Table of band gaps for crystals of space group Fm-3m

The table holds band gaps for 12 crystals of space group Fm-3m. The values come from vdW-DF2 calculations run in SIESTA. All calculations use structures relaxed earlier with PBEsol. Unlike the other columns, the mean atomic mass needs no calculation beyond the formula.

```
crystal     mean atomic mass (u)  band gap (eV)
Sr2TiGeO6                   39.2          2.810
BaSrCr2O6                   42.5          0.000
V3Si                        45.2          0.000
Fe3Si                       48.9          0.000
Cs2YAgCl6                   67.5          4.104
Cs2AgSbCl6                  70.8          1.362
Cs2LaAgCl6                  72.5          3.470
Cs2AgAuCl6                  78.3          0.000
Ru3Si                       82.8          0.000
K2LuCuI6                   107.8          1.630
K2LuAgI6                   112.2          2.251
K2LuAuI6                   121.2          1.006
```

The series K2LuCuI6 1.630 eV, K2LuAgI6 2.251 eV, K2LuAuI6 1.006 eV changes one element down a group, but the band gap does not move consistently. No clear link between mean atomic mass and band gap appears here. The mean band gap is 0.000 eV among the 3 crystals that contain silicon and 1.848 eV among the rest.